Crystals that contain nitrogen: elastic constant C13, maximum zone-centre phonon frequency without LO shift and elastic constant C33

The table below lists the elastic constant C13, maximum zone-centre phonon frequency without LO shift and elastic constant C33 of 6 crystals that contain nitrogen, calculated with AM05 in SIESTA 5.4.2.

```
crystal	structure	C13 (GPa)	max. phonon at Γ, no LO shift (cm⁻¹)	C33 (GPa)
KMgScN2	P-4m2	11.1	507.5	72.75
SrMg2N2	P4mm	39.5	604.7	140.25
MgSnN2	R3m	53.8	654.1	215.18
TiHgN2	P3m1	89.9	824.3	253.88
ScAlN2	P4/mmm	130.0	635.3	401.73
WMoN2	P3m1	257.1	754.6	681.38
```

As a rule, the maximum zone-centre phonon frequency without LO shift tends to be higher where the elastic constant C13 is higher. Against the tendency, the maximum zone-centre phonon frequency without LO shift of ScAlN2 is lower than that of MgSnN2 (635.3 cm⁻¹ against 654.1 cm⁻¹), even though ScAlN2 has the higher elastic constant C13 (130.0 GPa against 53.8 GPa).

Averaged over the 3 crystals that contain magnesium, the maximum zone-centre phonon frequency without LO shift is 588.8 cm⁻¹. For the rest it is 738.1 cm⁻¹. The highest maximum zone-centre phonon frequency without LO shift belongs to TiHgN2, at 824.3 cm⁻¹. The lowest belongs to KMgScN2, at 507.5 cm⁻¹.